Listed here are 19 films with (110) faces with their electron affinity and minimum direct gap, calculated with PBEsol in GPAW 26.7.0.

| crystal | crystal structure | film | electron affinity (eV) | minimum direct gap (eV) |
|---|---|---|---|---|
| RuS2(110) | Pa-3 | 7.9 Å | 4.70 | 0.21 |
| In5Bi2Sb3(110) | – | 12 Å, Bi at the surface | 3.73 | 0.48 |
| PtI2(110) | P2_1/c | 10.3 Å | 4.77 | 0.59 |
| InAs(110) | zinc blende | 6.5 Å | 4.58 | 0.86 |
| PbSnS2(110) | P4/mmm | 11.8 Å | 3.30 | 0.95 |
| CdS(110) | zinc blende | 18.5 Å | 4.67 | 1.30 |
| InAlSb2(110) | I-42d | 4.5 Å | 3.79 | 1.36 |
| Na3Ag2I5(110) | – | 11 Å, Ag at the surface | 4.53 | 1.74 |
| Si(110) | diamond | 3.8 Å, H-capped | 3.03 | 2.05 |
| AlAgS2(110) | I-42d | 8.0 Å | 4.00 | 2.15 |
| C(110) | diamond | 7.5 Å, H-capped | 1.02 | 2.16 |
| TaNO(110) | C2/m | 7.4 Å | 4.12 | 2.44 |
| ZnS(110) | zinc blende | 5.7 Å | 3.70 | 2.46 |
| CdCN2(110) | I-42d | 10.3 Å | 3.80 | 2.68 |
| LiH(110) | rock salt | 9.9 Å | 1.45 | 2.69 |
| Si3Ge(110) | Pmma | 4.1 Å, H-capped | 3.14 | 2.86 |
| RbBr(110) | CsCl type | 8.6 Å | 1.58 | 3.64 |
| CsF(110) | rock salt | 10.5 Å | 0.81 | 4.44 |
| KCl(110) | – | 9 Å, K at the surface | 1.39 | 4.46 |

The minimum direct gap tends to fall as the electron affinity rises. The tendency does not hold for TaNO(110) and PbSnS2(110). Although the electron affinity of TaNO(110) is larger (4.12 eV against 3.30 eV), its minimum direct gap is larger (2.44 eV against 0.95 eV). With almost equal electron affinities (3.73 eV and 3.80 eV), In5Bi2Sb3(110) and CdCN2(110) still differ in minimum direct gap: 0.48 eV against 2.68 eV.